## Electron affinity and minimum direct gap of films with (001) faces that contain oxygen

Here we compare 10 films with (001) faces that contain oxygen by their electron affinity and minimum direct gap. All values come from calculations with HSE06 in VASP. A relaxation with PBEsol precedes these calculations and supplies the structures.

\begin{tabular}{lrrrr}
\hline
crystal & crystal structure & film & electron affinity (eV) & minimum direct gap (eV) \\
\hline
TiGe2O6(001) & C2/c & 7.9 Å & 7.172 & 0.48 \\
GeSnO4(001) & P2\_1/c & 10.2 Å & 5.986 & 2.58 \\
Ge2SnO6(001) & C2/c & 10.6 Å & 5.657 & 2.87 \\
Sc2SnSe2O3(001) & – & 10 Å, Se at the surface & 5.085 & 0.76 \\
Mg2Cd3O5(001) & – & 12 Å, Mg at the surface & 4.124 & 2.62 \\
ScNbO4(001) & P2/c & 10.1 Å & 3.187 & 4.60 \\
Ca2MgO3(001) & – & 14 Å, Mg at the surface & 2.263 & 4.41 \\
KSbO2(001) & C2/c & 4.6 Å & 1.923 & 3.33 \\
MgO(001) & – & 10 Å, Mg at the surface & 1.386 & 4.97 \\
CaO(001) & – & 14 Å, Ca at the surface & 1.081 & 3.97 \\
\hline
\end{tabular}

When we move to crystals whose minimum direct gap is larger, the electron affinity mostly becomes smaller. The tendency does not hold for ScNbO4(001) and KSbO2(001). Although ScNbO4(001) has a larger minimum direct gap (4.60 eV against 3.33 eV), its electron affinity is larger than that of KSbO2(001) (3.187 eV against 1.923 eV). The minimum direct gap ranges from 0.48 eV for TiGe2O6(001) to 4.97 eV for MgO(001).